This report covers 12 point defects in crystals that contain tungsten. For each of them I calculated the defect formation energy and maximum shift of a host atom with PBE+D3(BJ) in VASP, and the table gives the values.

```
crystal	crystal structure	defect	defect formation energy (eV)	max. shift of a host atom (Å)
NbWSe2S2	P3m1	S-on-Se antisite (next to 3 W), cell of 24 atoms	-0.53	0.02
W3MoSe6S2	P3m1	Mo-on-W antisite (site 3 of 3), cell of 36 atoms	-0.30	0.01
WMo3S8	Pmm2	W-on-Mo antisite (site 1 of 3), cell of 24 atoms	0.19	0.01
WMoTeSe3	P3m1	Te-on-Se antisite (site 3 of 3), cell of 24 atoms	0.67	0.05
WMoSe4	P-6m2	Se vacancy (next to 3 W), −1.6% biaxial strain in the (0001) plane, cell of 23 atoms	2.92	0.10
Ta2WMoS8	Pmm2	S vacancy (site 2 of 4), cell of 23 atoms	3.13	0.30
WMoS4	P-6m2	S vacancy (next to 3 Mo), +2% biaxial strain in the (0001) plane, cell of 23 atoms	3.53	0.04
W2SeS3	P-6m2	S vacancy (site 3 of 3), cell of 35 atoms	3.54	0.03
TaW2MoSe8	Pmm2	Ta interstitial, cell of 25 atoms	3.56	0.22
W4Se7S	P3m1	W vacancy (site 2 of 4), cell of 35 atoms	4.87	0.06
W4Se3S5	P3m1	Se-on-W antisite (site 3 of 4), cell of 36 atoms	5.10	0.22
ZrWS4	P-6m2	W vacancy, cell of 23 atoms	5.90	0.11
```

On the whole, a larger maximum shift of a host atom is mostly found in the crystals whose defect formation energy is higher. The trend does not hold for the W vacancy in W4Se7S and the S vacancy in Ta2WMoS8. Although the defect formation energy of the W vacancy in W4Se7S is higher (4.87 eV compared with 3.13 eV), its maximum shift of a host atom of 0.06 Å is smaller than the 0.30 Å of the S vacancy in Ta2WMoS8. The defect formation energy of the S vacancy in WMoS4, 3.53 eV, is close to that of the Ta interstitial in TaW2MoSe8, 3.56 eV. The maximum shift of a host atom is not, since I get 0.04 Å and 0.22 Å. The defect formation energy ranges from -0.53 eV for the S-on-Se antisite in NbWSe2S2 to 5.90 eV for the W vacancy in ZrWS4. Each defect here is neutral, and its energy assumes that atoms are exchanged with the pure elements.